Crystals of three elements: computed minimum direct gap and formation energy

We look at 11 crystals of three elements in this table. The minimum direct gap and formation energy were calculated with r2SCAN, using GPAW. Mean atomic mass comes straight from the chemical formula, not from the calculations.

| crystal | minimum direct gap (eV) | mean atomic mass (u) | formation energy (eV/atom) |
|---|---|---|---|
| Al4CO4 (Cmc2_1) | 4.5 | 20.44 | -2.4961 |
| KClF4 (I4/mcm) | 4.0 | 25.09 | -1.5349 |
| Li7Au2N3 (R-3m) | 1.0 | 40.38 | -0.3381 |
| K2PdCl4 (P4/mmm) | 1.8 | 46.63 | -1.6193 |
| B3Sb2As (I-4m2) | 0.9 | 58.48 | 0.2154 |
| AlIn7N8 (P-42m) | 0.3 | 58.92 | -0.2506 |
| PbZrO3 (Pbam) | 3.2 | 69.28 | -2.7248 |
| Sn4Se3S5 (R3m) | 1.0 | 72.67 | -0.4800 |
| TiRhAs (half-Heusler) | 2.0 | 75.23 | -1.0096 |
| GaIn4As5 (Imm2) | 0.1 | 90.36 | -0.4007 |
| Sc2GeTe4 (I-4m2) | 0.5 | 96.13 | -0.9455 |

Of all crystals here, B3Sb2As has the highest formation energy: 0.2154 eV/atom. PbZrO3 has the lowest formation energy: -2.7248 eV/atom. Compare the formation energy with the minimum direct gap. On the whole, a higher formation energy comes with a smaller minimum direct gap.

Take B3Sb2As and GaIn4As5. The formation energy of B3Sb2As is higher, 0.2154 eV/atom against -0.4007 eV/atom. But its minimum direct gap is larger, 0.9 eV against 0.1 eV. Also look at Li7Au2N3 and Sc2GeTe4. With -0.3381 eV/atom, Li7Au2N3 has a higher formation energy than Sc2GeTe4, which has -0.9455 eV/atom. The minimum direct gap does not follow. It is 1.0 eV for Li7Au2N3 and 0.5 eV for Sc2GeTe4. So the minimum direct gap of Li7Au2N3 is larger. Among the crystals that contain arsenic, 3 in all, the mean formation energy is -0.3983 eV/atom. Among the others it is -1.2987 eV/atom.